Calculated mean nearest-neighbour distance and Poisson's ratio of crystals that contain calcium

The table below lists the mean nearest-neighbour distance and Poisson's ratio I have calculated so far for 8 crystals that contain calcium, using PET-OMAD-S+D3(BJ) in UPET.

| crystal | mean nearest-neighbour distance (Å) | Poisson's ratio |
|---|---|---|
| CaMgPb2P4 (I-4) | 2.577 | 0.411 |
| CaCl2 (fluorite) | 2.834 | 0.347 |
| SrCaPBr (P4/mmm) | 2.943 | 0.258 |
| Sr2Ca2AsPBr2 (I4/mmm) | 2.950 | 0.254 |
| SrCaAsBr (P4/mmm) | 2.993 | 0.231 |
| CaMgAlAgS4 (I-4) | 2.352 | 0.423 |
| Na4SrCaV8O24 (P422) | 1.792 | 0.260 |
| CaMg2Cl6 (C2/m) | 2.500 | 0.265 |

On the whole, a smaller mean nearest-neighbour distance is mostly found in the crystals whose Poisson's ratio is higher. The trend does not hold for CaMgPb2P4 and Na4SrCaV8O24. Although the Poisson's ratio of CaMgPb2P4 is higher (0.411 compared with 0.260), its mean nearest-neighbour distance of 2.577 Å is larger than the 1.792 Å of Na4SrCaV8O24. Of the crystals in the table, CaMgAlAgS4 has the highest Poisson's ratio (0.423) and SrCaAsBr the lowest Poisson's ratio (0.231). The 4 crystals that contain strontium have a mean Poisson's ratio of 0.251, while the others average 0.361. I compared Na4SrCaV8O24 and CaMg2Cl6, whose Poisson's ratio is almost the same at 0.260 and 0.265. Their mean nearest-neighbour distance, however, is clearly different, 1.792 Å for the first and 2.500 Å for the second.